**Density of states near the Fermi level and volume per atom of crystals of space group C2/m**

In the following table, 9 crystals of space group C2/m are compared by their density of states near the Fermi level and volume per atom. These values come from calculations with rev-vdW-DF2 in CP2K. The column with the mean atomic mass follows from the formula alone and is not a calculated result.

| crystal | DOS within 0.2 eV of the Fermi level (states/eV per atom) | volume per atom (Å³) | mean atomic mass (u) |
|---|---|---|---|
| TaPtSe2S2 | 0.53 | 21.8 | 100 |
| Zr2Ti2NbN5 | 0.40 | 10.9 | 44 |
| HfMoS4 | 0.61 | 19.6 | 67 |
| NbSnSe4 | 0.44 | 25.0 | 88 |
| WP2 | 0.30 | 14.8 | 82 |
| PtMoS4 | 0.53 | 18.6 | 70 |
| LiO8 | 0.36 | 10.4 | 15 |
| PtSnSe2S2 | 0.05 | 22.4 | 89 |
| TiNbAl6 | 0.33 | 15.9 | 38 |

NbSnSe4 has the largest volume per atom in the table (25.0 Å³), while the smallest volume per atom belongs to LiO8 (10.4 Å³). The mean atomic mass and the volume per atom seem to follow each other: in most cases, a crystal with a higher mean atomic mass also has a larger volume per atom. TaPtSe2S2 departs from this tendency: its mean atomic mass is higher than that of NbSnSe4 (100 u against 88 u), yet its volume per atom is smaller (21.8 Å³ against 25.0 Å³). For the crystals that contain selenium, 3 in total, the mean volume per atom is 23.1 Å³. For the rest it is 15.0 Å³.